Table of mean nearest-neighbour distance and ionisation energy for films that contain bromine

Table below has 14 films that contain bromine. Columns: mean nearest-neighbour distance and ionisation energy. All values calculated with PBE in the unnamed plane-wave code.

| crystal | crystal structure | film | mean nearest-neighbour distance (Å) | ionisation energy (eV) |
|---|---|---|---|---|
| Cs5Br2Cl3(110) | – | 14 Å, Br at the surface | 3.52 | 5.164 |
| Cs4PBr(11-20) | R-3m | 12.5 Å | 3.46 | 1.923 |
| Cs2BrCl(10-10) | R-3m | 8.9 Å | 3.37 | 5.058 |
| Sr2Ca3Br10(001) | – | 11 Å, Sr at the surface | 2.92 | 6.009 |
| Ca3Pb2Br10(001) | – | 11 Å, Pb at the surface | 2.87 | 6.141 |
| BiSb2I2Br(100) | P2_1 | 8.7 Å | 2.84 | 5.398 |
| Ca3Sn2Br10(001) | – | 11 Å, Sn at the surface | 2.84 | 6.210 |
| CaBr2(001) | rutile | 8.8 Å | 2.81 | 6.667 |
| CsAuBr3(100) | I4/mmm | 15.9 Å | 2.77 | 6.241 |
| LiBr(001) | rock salt | 13.8 Å | 2.68 | 6.633 |
| CsKPtBr3Cl3(11-20) | R3m | 11.2 Å | 2.65 | 6.621 |
| Cd3Br2F4(111) | – | 10 Å, Br at the surface | 2.46 | 7.123 |
| Li3AgBrCl3(100) | I4mm | 5.2 Å | 2.43 | 6.361 |
| KBrO3(11-20) | R3m | 15.1 Å | 1.91 | 6.426 |

The mean nearest-neighbour distance of Cs5Br2Cl3(110) is the largest here, 3.52 Å. That of KBrO3(11-20) is the smallest, 1.91 Å. Crystals with a higher ionisation energy mostly have a smaller mean nearest-neighbour distance. Not without exceptions. CaBr2(001) and Li3AgBrCl3(100) go against this. Ionisation energy: 6.667 eV for CaBr2(001), 6.361 eV for Li3AgBrCl3(100). Mean nearest-neighbour distance: 2.81 Å for CaBr2(001), 2.43 Å for Li3AgBrCl3(100). So CaBr2(001) has the higher ionisation energy but the larger mean nearest-neighbour distance.